# The electron affinity and band gap of films with (100) faces

Using GPAW 26.7.0 with HSE06@PBE, the electron affinity and band gap were calculated for 9 films with (100) faces, and the table below gives the values. Relaxed structures were taken from a prior step with PBE.

```
crystal          crystal structure    film  electron affinity (eV)  band gap (eV)
KClO3(100)                    Pnma  20.7 Å                    0.73          6.909
ZrHfO4(100)                  I-4m2   8.1 Å                    2.09          5.862
MgH2(100)                   rutile   9.0 Å                    2.29          4.564
Li3AgBrCl3(100)               I4mm   7.8 Å                    2.80          4.286
Sr2MgB2O6(100)                C2/m   4.0 Å                    1.29          4.099
Y2Si3N4O3(100)             P-42_1m   3.8 Å                    2.12          3.848
Na2HgO2(100)                I4/mmm   6.9 Å                    2.10          2.432
Cd2HgTe3(100)                I-4m2   4.7 Å                    3.54          2.191
AlIn4P5(100)                   I-4  18.5 Å                    3.11          1.631
```

Among these crystals, the largest electron affinity belongs to Cd2HgTe3(100) (3.54 eV) and the smallest electron affinity to KClO3(100) (0.73 eV). Where the band gap is larger, the electron affinity is mostly smaller. Li3AgBrCl3(100) and Na2HgO2(100) run against this tendency: the band gap of Li3AgBrCl3(100) is larger (4.286 eV against 2.432 eV), yet its electron affinity is larger (2.80 eV against 2.10 eV). Further, the electron affinity of MgH2(100) (2.29 eV) is larger than that of Sr2MgB2O6(100) (1.29 eV), even though MgH2(100) has the larger band gap of the two, with 4.564 eV against 4.099 eV.